Calculated values of lattice parameter a and minimum direct gap are given for 9 crystals of space group P3m1. All calculations were carried out in Quantum ESPRESSO at the vdW-DF3-opt1 level.

| crystal | a (Å) | minimum direct gap (eV) |
|---|---|---|
| GaB2SbP2 | 3.5957 | 0.45 |
| AgGaS2 | 3.5568 | 1.01 |
| SrMg2AsP | 4.3378 | 1.89 |
| SbTeI | 4.2554 | 0.77 |
| BiTeI | 4.3468 | 1.13 |
| ZrZnN2 | 3.2706 | 2.64 |
| AsTeI | 4.0475 | 1.05 |
| PTeI | 3.9334 | 0.84 |
| ZrCdN2 | 3.3389 | 1.26 |

No clear relation between minimum direct gap and lattice parameter a is apparent in this table. The mean lattice parameter a is 4.1458 Å among the 4 crystals that contain tellurium and 3.6200 Å among those that do not. In PTeI 3.9334 Å, AsTeI 4.0475 Å, SbTeI 4.2554 Å, BiTeI 4.3468 Å, where one element is exchanged for successive members of the same group, the lattice parameter a grows from each compound to the next.